Values for formation energies of 16 crystals of space group R-3m come from RPA@r2SCAN calculations run in VASP. Geometries come from an earlier relaxation with r2SCAN. The mean atomic mass column is taken from the formula, not calculated.

| crystal | formation energy (eV/atom) | mean atomic mass (u) |
|---|---|---|
| InCu2N | 0.568 | 64.0 |
| Zn2InN | 0.145 | 64.9 |
| NbB2 | -0.665 | 38.2 |
| ZnPdO2 | -0.788 | 50.9 |
| GaAl3N4 | -1.119 | 25.8 |
| LiInS2 | -1.173 | 46.5 |
| BaZrN2 | -1.245 | 64.1 |
| TiVN2 | -1.419 | 31.7 |
| Ti3N2 | -1.514 | 34.3 |
| LiInO2 | -1.971 | 38.4 |
| ScHfN2 | -1.985 | 62.9 |
| LaAgO2 | -2.294 | 69.7 |
| ScAgO2 | -2.493 | 46.2 |
| YAgO2 | -2.495 | 57.2 |
| YCuO2 | -2.653 | 46.1 |
| Mg2AlGa3O8 | -2.657 | 29.5 |

The formation energy ranges from -2.657 eV/atom for Mg2AlGa3O8 to 0.568 eV/atom for InCu2N. In this set, the formation energy shows no clear trend with the mean atomic mass. InCu2N and BaZrN2 have nearly the same mean atomic mass (64.0 u, 64.1 u) but clearly different formation energy: 0.568 eV/atom vs -1.245 eV/atom. Mean formation energy: -2.193 eV/atom for the 7 crystals that contain oxygen, -0.934 eV/atom for the others.